I have now computed minimum direct gaps for 15 crystals that contain zinc with PBE, running GPAW 26.7.0, and the results are collected in the following table. Before these calculations, the structures had been relaxed with r2SCAN. The mean atomic mass column is taken from the formulas and not from any of the runs.

```
crystal	structure	mean atomic mass (u)	minimum direct gap (eV)
MgZnS2	Cm	38.5	2.770
MgZnGe2O6	C2/c	33.1	2.662
Zn2BeSeS2	Imm2	47.1	2.591
MgZnO2	C2/m	30.4	2.476
ZnS	P6_3mc	48.7	2.163
Zn5SeS4	Cm	53.4	1.869
Zn6SeS5	P3m1	52.6	1.661
MgZn5Se3S3	P3m1	57.0	1.622
ZnSe	zinc blende	72.2	1.328
MgZn2CdTe2Se2	Cmm2	85.1	0.954
Zn2Cd3HgS6	Cm	71.7	0.937
Zn3HgS4	P3m1	65.6	0.908
ZnCdTe2	R3m	108.2	0.747
ZnCdTe2	P3m1	108.2	0.744
Zn2Cd3HgSe6	Cm	95.2	0.367
```

MgZnS2 comes out with the largest minimum direct gap in the table, 2.770 eV, while the smallest minimum direct gap, 0.367 eV, belongs to Zn2Cd3HgSe6. As far as I can see, the minimum direct gap tends to run against the mean atomic mass: where the mean atomic mass is higher, the minimum direct gap is usually smaller. I note an exception in MgZnS2 compared with MgZnO2: its mean atomic mass is higher (38.5 u versus 30.4 u), while its minimum direct gap is larger (2.770 eV versus 2.476 eV). Averaged over the 5 crystals that contain cadmium, the minimum direct gap is 0.750 eV. For the rest it is 2.005 eV.

Whether all of these crystals can actually be made is not shown by calculations like these, and some of them exist only on paper.